The table lists the band gaps of 14 crystals that contain arsenic, calculated with r2SCAN0 in VASP. All calculations start from geometries previously relaxed with r2SCAN. The mean atomic mass requires no calculation beyond the formula and is given for reference.

```
crystal     structure  mean atomic mass (u)  band gap (eV)
MgHgPb2As4        I-4                   117          0.576
TaCd2SbAs4       Pmm2                   103          0.000
In5Sb2As2P        R3m                   100          0.494
Cd2SiSnAs4       Aem2                    84          1.240
Cd2SiSnAs4        I-4                    84          1.743
MgHgGe2As4        I-4                    84          1.507
MgZnSn2As4       Aem2                    78          1.434
MgZnSn2As4      I-42m                    78          1.419
Ga5Sb2As2P        R3m                    77          1.045
AlGa2As3        I-4m2                    65          2.557
Al3InAs4        P-43m                    62          3.020
SrAl2As2     P6_3/mmc                    58          1.476
Al6Sb2AsP3       P3m1                    48          1.750
Al4AsP3          Amm2                    34          2.904
```

In terms of band gap, Al3InAs4 (3.020 eV) and TaCd2SbAs4 (0.000 eV) mark the two ends of the range. In general, the band gap is smaller where the mean atomic mass is higher, although the trend is not strict.

Cd2SiSnAs4 (I-4) and Ga5Sb2As2P run against this tendency. The mean atomic mass of Cd2SiSnAs4 (I-4) is higher (84 u against 77 u), yet its band gap is larger (1.743 eV against 1.045 eV). A further exception concerns MgHgGe2As4 and MgZnSn2As4 (I-42m). MgHgGe2As4 has the higher mean atomic mass (84 u against 78 u), yet its band gap (1.507 eV) is larger than that of MgZnSn2As4 (I-42m) (1.419 eV). Separating the table into the 5 crystals that contain aluminium and the rest gives mean values of band gap of 2.341 eV and 1.051 eV, respectively.